We have now completed PBEsol calculations in GPAW for 13 point defects in crystals that contain aluminium, and the table below gives the resulting maximum shift of a host atom, defect formation energy and outward shift of the neighbours for each of them.

```json
[
  {"crystal": "Al5GaAs6", "crystal structure": "P3m1", "defect": "As vacancy (site 1 of 6), cell of 35 atoms", "max. shift of a host atom (Å)": 0.5, "defect formation energy (eV)": 3.771, "mean outward shift of neighbours (Å)": -0.3},
  {"crystal": "InAlN2", "crystal structure": "R-3m", "defect": "In-on-Al antisite, cell of 28 atoms", "max. shift of a host atom (Å)": 0.1, "defect formation energy (eV)": 3.243, "mean outward shift of neighbours (Å)": 0.1},
  {"crystal": "AlInAs2", "crystal structure": "P-4m2", "defect": "As vacancy, cell of 31 atoms", "max. shift of a host atom (Å)": 0.6, "defect formation energy (eV)": 3.126, "mean outward shift of neighbours (Å)": -0.2},
  {"crystal": "AlGa7As8", "crystal structure": "Pm", "defect": "As vacancy (site 5 of 6), cell of 31 atoms", "max. shift of a host atom (Å)": 0.7, "defect formation energy (eV)": 3.110, "mean outward shift of neighbours (Å)": -0.2},
  {"crystal": "Al4CoIr", "crystal structure": "P4/mmm", "defect": "Ir vacancy, cell of 23 atoms", "max. shift of a host atom (Å)": 0.1, "defect formation energy (eV)": 2.888, "mean outward shift of neighbours (Å)": 0.0},
  {"crystal": "Al3AsP2", "crystal structure": "P3m1", "defect": "As-on-Al antisite (next to 1 As and 3 P), −1.2% biaxial strain in the (0001) plane, cell of 24 atoms", "max. shift of a host atom (Å)": 0.1, "defect formation energy (eV)": 2.430, "mean outward shift of neighbours (Å)": 0.1},
  {"crystal": "Ga3AlAs4", "crystal structure": "Pmm2", "defect": "As-on-Al antisite, cell of 32 atoms", "max. shift of a host atom (Å)": 0.1, "defect formation energy (eV)": 2.285, "mean outward shift of neighbours (Å)": 0.1},
  {"crystal": "MgAlB4", "crystal structure": "Immm", "defect": "Mg vacancy, cell of 23 atoms", "max. shift of a host atom (Å)": 0.1, "defect formation energy (eV)": 2.184, "mean outward shift of neighbours (Å)": 0.0},
  {"crystal": "GaAlAs2", "crystal structure": "R3m", "defect": "As-on-Ga antisite (site 2 of 2), cell of 32 atoms", "max. shift of a host atom (Å)": 0.1, "defect formation energy (eV)": 1.983, "mean outward shift of neighbours (Å)": 0.1},
  {"crystal": "Al2Ga", "crystal structure": "C2/m", "defect": "Ga vacancy, cell of 35 atoms", "max. shift of a host atom (Å)": 0.1, "defect formation energy (eV)": 0.496, "mean outward shift of neighbours (Å)": -0.1},
  {"crystal": "Al3Ag", "crystal structure": "Cmmm", "defect": "Al-on-Ag antisite, cell of 32 atoms", "max. shift of a host atom (Å)": 0.1, "defect formation energy (eV)": 0.164, "mean outward shift of neighbours (Å)": 0.0},
  {"crystal": "NbAl10Mo", "crystal structure": "R-3", "defect": "Mo-on-Nb antisite, cell of 48 atoms", "max. shift of a host atom (Å)": 0.0, "defect formation energy (eV)": 0.065, "mean outward shift of neighbours (Å)": 0.0},
  {"crystal": "Al3GaBiSb3", "crystal structure": "Pmm2", "defect": "Sb-on-Bi antisite, cell of 32 atoms", "max. shift of a host atom (Å)": 0.1, "defect formation energy (eV)": -0.461, "mean outward shift of neighbours (Å)": -0.1}
]
```

Of all the entries, the As vacancy in Al5GaAs6 shows the highest defect formation energy, namely 3.771 eV, and the Sb-on-Bi antisite in Al3GaBiSb3 the lowest, namely −0.461 eV. On the whole, crystals with a higher defect formation energy also tend to have a larger maximum shift of a host atom, although the trend is not without exceptions. Against this trend, the As vacancy in Al5GaAs6 combines a higher defect formation energy than the As vacancy in AlGa7As8 (3.771 eV versus 3.110 eV) with a maximum shift of a host atom that is smaller (0.5 Å versus 0.7 Å). Taking the mean defect formation energy separately, we obtain 2.784 eV for the 6 crystals that contain arsenic and 1.226 eV for all others. The defects are neutral, and their energies refer to atoms exchanged with the pure elements.